**How films with (110) faces that contain arsenic compare in mean nearest-neighbour distance, surface energy and minimum direct gap**

What follows are the calculated mean nearest-neighbour distance, surface energy and minimum direct gap of 15 films with (110) faces that contain arsenic. The method was PBE, and the program was VASP 6.6.1.

| crystal | crystal structure | film | mean nearest-neighbour distance (Å) | surface energy (J/m²) | minimum direct gap (eV) |
|---|---|---|---|---|---|
| InAs(110) | zinc blende | 17.5 Å | 2.6663 | 0.45 | 0.3 |
| LiCdAs(110) | half-Heusler | 11.2 Å | 2.7050 | 0.47 | 0.4 |
| RuOsAs4(110) | P2/m | 5.3 Å | 2.4306 | 0.73 | 0.5 |
| MgSnAs2(110) | I-42d | 6.5 Å | 2.6118 | 0.56 | 0.6 |
| AlBAs2(110) | C2/m | 3.5 Å | 2.0152 | 0.68 | 0.6 |
| NaAlAsI(110) | Fmmm | 11.7 Å | 2.6574 | 0.21 | 0.7 |
| GaAs(110) | zinc blende | 14.3 Å | 2.4760 | 0.57 | 0.8 |
| In2AsP(110) | I-42d | 6.4 Å | 2.5899 | 0.55 | 0.9 |
| CdSiAs2(110) | I-42d | 4.2 Å | 2.3882 | 0.43 | 1.0 |
| AlInSbAs(110) | P222_1 | 8.8 Å | 2.5857 | 0.42 | 1.1 |
| AlAs(110) | zinc blende | 22.3 Å | 2.4712 | 0.71 | 1.6 |
| BAs(110) | zinc blende | 10.2 Å | 2.0524 | 1.46 | 1.6 |
| Ga2AsP(110) | Pmc2_1 | 3.4 Å | 2.3520 | 0.43 | 2.1 |
| Mg2As2O7(110) | C2/m | 10.3 Å | 1.7733 | 0.42 | 3.2 |
| ScAsO4(110) | I4_1/amd | 4.8 Å | 1.7913 | 0.66 | 3.2 |

There is a clear tendency here. The mean nearest-neighbour distance is usually smaller when the minimum direct gap is larger. AlInSbAs(110) and AlBAs2(110) break the pattern. The minimum direct gap of AlInSbAs(110), 1.1 eV, is larger than the 0.6 eV of AlBAs2(110). Even so, its mean nearest-neighbour distance is larger: 2.5857 Å against 2.0152 Å.